The rows hold 11 crystals that contain sulfur. Their band gaps are calculated values, obtained with PW91 in Elk. PBEsol was used for the relaxation that preceded these calculations. Mean atomic masses follow from the formulas. They are not results of the calculations.

```
crystal      structure  mean atomic mass (u)  band gap (eV)
ZnS        zinc blende                  48.7           2.20
CaS          rock salt                  36.1           2.29
KYS2              R-3m                  48.0           2.28
Ba2SeS          P4/mmm                  96.4           2.03
Li2YBiS4          C2/m                  55.0           2.03
Li2LuBiS4         C2/m                  65.8           2.01
CdS           wurtzite                  72.2           1.18
BaCu2S2         I4/mmm                  65.7           0.46
BaS          rock salt                  84.7           2.17
CdS        zinc blende                  72.2           1.10
MgS          rock salt                  28.2           2.83
```

The band gap of MgS is the largest here, at 2.83 eV. That of BaCu2S2 is the smallest, at 0.46 eV. Crystals with a higher mean atomic mass tend to have a smaller band gap. Ba2SeS and BaCu2S2 go against this. Ba2SeS has the higher mean atomic mass (96.4 u against 65.7 u) but the larger band gap (2.03 eV against 0.46 eV). The mean atomic mass of Li2LuBiS4 is 65.8 u, that of BaCu2S2 is 65.7 u, nearly the same. The band gap is 2.01 eV for Li2LuBiS4 but 0.46 eV for BaCu2S2.

Calculated with PW91, band gaps tend to come out smaller than in measurements.